The table below lists the surface energy and mean nearest-neighbour distance of 9 films with (11-20) faces that contain antimony, all calculated with PET-OMat-S+D3(BJ) in UPET 0.3.1.

```
crystal	crystal structure	film	surface energy (J/m²)	mean nearest-neighbour distance (Å)
InSb(11-20)	wurtzite	9.4 Å	0.493	2.84
InBSbP(11-20)	P3m1	5.8 Å	0.762	2.15
In5SbP4(11-20)	R3m	6.4 Å	0.714	2.58
Ga3SbAs2(11-20)	P3m1	6.3 Å	0.728	2.50
GaInSb2(11-20)	R3m	9.1 Å	0.559	2.71
Ga2In3Sb2As3(11-20)	R3m	4.3 Å	0.522	2.57
Ga4InSbAs4(11-20)	R3m	8.3 Å	0.679	2.50
Al2GaSbAs2(11-20)	P3m1	4.1 Å	0.667	2.46
AlGa2Sb3(11-20)	P3m1	4.4 Å	0.609	2.63
```

On the whole, the mean nearest-neighbour distance was smaller where the surface energy was higher, although the tendency was not strict. Against this tendency, In5SbP4(11-20) had a higher surface energy than Al2GaSbAs2(11-20) (0.714 J/m² against 0.667 J/m²) but a mean nearest-neighbour distance that was larger (2.58 Å against 2.46 Å). InBSbP(11-20) gave the highest surface energy of all the crystals listed (0.762 J/m²), and InSb(11-20) gave the lowest surface energy (0.493 J/m²).